# How crystals of space group R-3m that contain selenium compare in density and volume per atom

For 10 crystals of space group R-3m that contain selenium, we calculated the density and volume per atom. The calculations used MACE-MPA-0 and were carried out in MACE 0.3.16. The mean atomic mass comes from the formula alone, not from the calculations.

```
crystal     density (g/cm³)  volume per atom (Å³)  mean atomic mass (u)
Pb2TeSe               7.867                 32.77                   155
HgPbSe2               8.737                 26.88                   141
Pb4Se3S               7.732                 29.47                   137
AgBiSe2               7.785                 25.32                   119
Ni3Pb2Se2             9.162                 19.38                   107
RbGdSe2               5.178                 32.12                   100
AlAgSe2               5.140                 23.65                    73
LiYSe2                4.496                 23.43                    63
KCrSe2                4.340                 23.82                    62
Cs2CdSe2O6            4.808                 19.85                    57
```

The volume per atom and the mean atomic mass mostly move together. A larger volume per atom usually comes with a higher mean atomic mass. Compare KCrSe2 with Ni3Pb2Se2. The volume per atom is 23.82 Å³ for KCrSe2 and 19.38 Å³ for Ni3Pb2Se2. The mean atomic mass is 62 u for KCrSe2 and 107 u for Ni3Pb2Se2. So KCrSe2 has the larger volume per atom but the lower mean atomic mass. The tendency also breaks down for RbGdSe2 and HgPbSe2. With 32.12 Å³, RbGdSe2 has a larger volume per atom than HgPbSe2, which has 26.88 Å³. Even so, the mean atomic mass of RbGdSe2 is lower, at 100 u versus 141 u. Of all the crystals here, Pb2TeSe has the largest volume per atom, at 32.77 Å³. Ni3Pb2Se2 has the smallest, at 19.38 Å³.